# Band gaps for a set of crystals that contain indium

For this exercise we took 13 crystals that contain indium and calculated their band gaps with PBE, using GPAW 26.7.0. The results are in the table. The structures used here came from an earlier relaxation with LDA. The mean atomic mass in the table was not a result of the calculations. It followed directly from the chemical formula.

```
crystal,band gap (eV),mean atomic mass (u)
Al3InO6 (R3),3.94,29.18
Al2GaInO6 (R3),3.36,33.45
Li2InCl5 (I4/m),2.75,38.24
Al2GaInSe6 (Cm),1.44,71.23
In2O3 (R-3c),1.39,55.53
Sc3In2N5 (Immm),1.02,43.45
GaIn3P4 (P-43m),1.01,67.26
InCuO2 (P6_3/mmc),0.44,52.59
InPd3 (Cu3Au type),0.00,108.52
GaIn3Bi4 (P-43m),0.00,156.26
InSb (zinc blende),0.00,118.29
In2SbP (P3m1),0.00,95.59
InCoTeSe (P3m1),0.00,95.08
```

- When we sorted the crystals by band gap, the mean atomic mass mostly went the other way: where the band gap was larger, the mean atomic mass was usually lower.
- The trend did not hold for every pair. Al2GaInSe6 had the larger band gap (1.44 eV against 0.44 eV), yet its mean atomic mass (71.23 u) was higher than that of InCuO2 (52.59 u).
- Averaged over the 3 crystals that contain aluminium, the band gap was 2.91 eV. Averaged over the others, it was 0.66 eV.

It is common for PBE to give band gaps smaller than those found by measurement.